The table lists the band gaps of 8 crystals that contain germanium, calculated with HSE06+D3(BJ) in VASP 6.6.1. The geometries used here were taken from earlier relaxations with PBEsol. The values of mean atomic mass were taken from the formulas and were not part of the computed results.

| crystal | structure | band gap (eV) | mean atomic mass (u) |
|---|---|---|---|
| Ge5C3 | P-43m | 0.0 | 50 |
| CaGeCS | Pmm2 | 1.0 | 39 |
| ZnGeCS | Pmm2 | 1.1 | 46 |
| MgGeCS | Pmm2 | 1.2 | 35 |
| CdGeP2 | I-42d | 1.8 | 62 |
| GeO2 | rutile | 3.5 | 35 |
| GeO2 | Pbcn | 3.8 | 35 |
| Si2GeO6 | C2 | 6.7 | 25 |

In most cases, a higher mean atomic mass was accompanied by a smaller band gap. The trend was broken by CdGeP2 and CaGeCS: although the mean atomic mass was higher for CdGeP2 (62 u) than for CaGeCS (39 u), the band gap of CdGeP2 was larger, at 1.8 eV against 1.0 eV. The band gap ranged from 0.0 eV for Ge5C3 to 6.7 eV for Si2GeO6. For the 3 crystals that contain oxygen, the band gap averaged 4.7 eV. The other crystals averaged 1.0 eV.